### Results on formation energy, transverse speed of sound and minimum direct gap for crystals of space group Imm2

For 9 crystals of space group Imm2, the formation energy, transverse speed of sound and minimum direct gap have been calculated with r2SCAN, using VASP 6.6.1. The results are collected in the table below. It should be stated that the mean atomic mass follows from the formula alone and is not a calculated quantity.

| crystal | formation energy (eV/atom) | transverse speed of sound (km/s) | mean atomic mass (u) | minimum direct gap (eV) |
|---|---|---|---|---|
| Mg3SeS2 | -1.588 | 2.9 | 36 | 3.615 |
| Cd3SeS2 | -0.778 | 1.8 | 80 | 1.298 |
| Al3AsP2 | -0.706 | 4.2 | 36 | 1.922 |
| Al2InP3 | -0.618 | 3.7 | 44 | 1.957 |
| Ga3AsP2 | -0.496 | 3.4 | 58 | 1.824 |
| Ga2InAs2P | -0.435 | 2.9 | 73 | 0.945 |
| In3AsP2 | -0.375 | 2.6 | 80 | 0.682 |
| Al3Sb2As | -0.360 | 3.0 | 67 | 1.433 |
| Al2InSb3 | -0.251 | 2.5 | 89 | 1.267 |

Where the transverse speed of sound is higher, the mean atomic mass is usually lower. Ga3AsP2 and Mg3SeS2 form an exception: the higher transverse speed of sound belongs to Ga3AsP2 (3.4 km/s, compared with 2.9 km/s), whereas its mean atomic mass (58 u) is higher than that of Mg3SeS2 (36 u). The series Al3AsP2 4.2 km/s, Ga3AsP2 3.4 km/s, In3AsP2 2.6 km/s differs only in one element, taken from successive rows of the same group. Its transverse speed of sound falls throughout.